Density and volume per atom of crystals of space group Amm2

The table below gathers 16 crystals of space group Amm2 and gives their density and volume per atom, all calculated with PBEsol in VASP.

```
crystal      density (g/cm³)  volume per atom (Å³)
VW2CN2                13.149                  9.65
ScTaPb2               11.960                 22.22
ZrTaNbN3              10.386                 10.85
Zr3Hf3Al2N2            8.856                 16.71
ZrHf2Al3Ni3            8.488                 15.33
Al2Ni2CuAg             6.380                 14.87
BaSrZr2O6              5.792                 14.43
ZrRuSi4                5.778                 14.59
HfTiV2Si8              5.530                 13.84
Ga4SbAs3               5.376                 24.15
Ca2ZrSnO6              4.697                 13.65
TiAl4Ni                4.134                 14.36
Ca8BiAs3O2             4.020                 23.20
BaBC7                  3.289                 13.02
BaB3C5                 3.071                 13.81
LiNbS3                 2.867                 22.71
```

In this set of crystals, the volume per atom does not appear to depend in any clear way on the density. A handy rule links these quantities: density equals mean atomic mass over volume per atom. Taking the mass in u and the volume in Å³, a factor of 1.6605 converts the result to g/cm³. The volume per atom spans a range from 9.65 Å³ for VW2CN2 up to 24.15 Å³ for Ga4SbAs3.